## Minimum direct gaps in crystals that contain germanium

Below you find the minimum direct gaps of 13 crystals that contain germanium. None of these values were measured. They were calculated with HSE06 in VASP 6.6.1. The crystal structures were relaxed before these calculations. This was done with another method, PBE. The average atomic mass is given for reference. It follows from the formula of each crystal.

```json
[
  {"crystal": "Cs2GePbI6 (P4/mmm)", "mean atomic mass (u)": 130.7, "minimum direct gap (eV)": 1.46},
  {"crystal": "Ge3TeSeS (Cm)", "mean atomic mass (u)": 76.1, "minimum direct gap (eV)": 0.96},
  {"crystal": "Si3Ge9Sn4 (Cm)", "mean atomic mass (u)": 75.8, "minimum direct gap (eV)": 0.20},
  {"crystal": "SiGe3 (R3m)", "mean atomic mass (u)": 61.5, "minimum direct gap (eV)": 0.87},
  {"crystal": "GeSn3O8 (Cmmm)", "mean atomic mass (u)": 46.4, "minimum direct gap (eV)": 2.26},
  {"crystal": "ZrHfGe2O8 (I-4)", "mean atomic mass (u)": 45.2, "minimum direct gap (eV)": 5.88},
  {"crystal": "GeSnO4 (P2/c)", "mean atomic mass (u)": 42.6, "minimum direct gap (eV)": 2.95},
  {"crystal": "SiGeS4 (I-4)", "mean atomic mass (u)": 38.2, "minimum direct gap (eV)": 3.70},
  {"crystal": "ZrGeO4 (P-4m2)", "mean atomic mass (u)": 38.0, "minimum direct gap (eV)": 2.41},
  {"crystal": "GeO2 (P4_2/mnm)", "mean atomic mass (u)": 34.9, "minimum direct gap (eV)": 3.07},
  {"crystal": "TiGeO4 (F-43m)", "mean atomic mass (u)": 30.7, "minimum direct gap (eV)": 6.01},
  {"crystal": "SiGeC4N8 (P-43m)", "mean atomic mass (u)": 18.6, "minimum direct gap (eV)": 5.60},
  {"crystal": "Li8SiGeO8 (Amm2)", "mean atomic mass (u)": 15.8, "minimum direct gap (eV)": 6.32}
]
```

There is a tendency in the table. Crystals with a higher mean atomic mass generally show a smaller minimum direct gap. It holds for most crystals, but not necessarily for all. Not every crystal follows this trend. Compare ZrHfGe2O8 with ZrGeO4. ZrHfGe2O8 has the higher mean atomic mass of the two, 45.2 u against 38.0 u. Yet its minimum direct gap is larger, 5.88 eV against 2.41 eV. Cs2GePbI6 and Si3Ge9Sn4 give a further exception. Look first at the mean atomic mass. Cs2GePbI6 has 130.7 u, and Si3Ge9Sn4 has 75.8 u. Now look at the minimum direct gap. Cs2GePbI6 has 1.46 eV, and Si3Ge9Sn4 has 0.20 eV. So the minimum direct gap of Cs2GePbI6 is larger, even though its mean atomic mass is higher.